Below are the minimum direct gap, effective electron mass, mean nearest-neighbour distance and formation energy of 10 crystals of space group Cmcm. They were calculated with PBEsol. The program was Quantum ESPRESSO 7.5.

| crystal | minimum direct gap (eV) | electron mass (mₑ) | mean nearest-neighbour distance (Å) | formation energy (eV/atom) |
|---|---|---|---|---|
| CsSrCl3 | 5.3 | 0.42 | 2.97 | -2.362 |
| CsLi2Cl3 | 5.5 | 0.43 | 2.51 | -1.921 |
| RbClO4 | 5.7 | 0.61 | 1.70 | -0.769 |
| TaCuO3 | 1.3 | 1.57 | 1.90 | -1.956 |
| BaCaTi2O6 | 1.9 | 0.60 | 2.09 | -3.206 |
| NaBBr4 | 4.4 | 0.38 | 2.18 | -0.978 |
| LiClO4 | 6.1 | 0.82 | 1.55 | -0.680 |
| CsCuSe2 | 0.8 | 0.50 | 2.63 | -0.540 |
| Y3NbO7 | 3.0 | 0.98 | 2.08 | -3.448 |
| CsAu2Cl3 | 1.7 | 0.59 | 2.64 | -0.687 |

CsSrCl3 has the largest mean nearest-neighbour distance in the table, at 2.97 Å. LiClO4 has the smallest, at 1.55 Å. Crystals with a larger effective electron mass mostly have a smaller mean nearest-neighbour distance. Compare CsAu2Cl3 with NaBBr4. The effective electron mass is larger for CsAu2Cl3 (0.59 mₑ against 0.38 mₑ). The mean nearest-neighbour distance is larger for CsAu2Cl3 (2.64 Å against 2.18 Å). This runs against the tendency.